This section reports calculated minimum optical phonon frequency and density for 6 crystals that contain tellurium. All values come from PBE+D3(BJ) calculations carried out in GPAW 26.7.0.

```
crystal            min. optical phonon at Γ (cm⁻¹)  density (g/cm³)
NbTe2 (CdI2 type)                           113.40             7.77
Hf3TeSe5 (R3)                                56.79             7.75
Sb2TeSe2 (R-3m)                              58.10             6.34
As2Te2S (R3m)                               -47.35             6.06
CdPTe3 (C2/m)                               -33.97             5.87
Cd2TeSe (P3m1)                               26.04             5.72
```

There is a general tendency for the density to be higher where the minimum optical phonon frequency is higher, although the pattern is not strict. An exception is Cd2TeSe compared with As2Te2S: although the minimum optical phonon frequency of Cd2TeSe is higher (26.04 cm⁻¹ against -47.35 cm⁻¹), its density is lower (5.72 g/cm³ against 6.06 g/cm³). By convention, imaginary phonon frequencies are reported here as negative numbers. Their presence indicates that the structure is unstable in the form considered.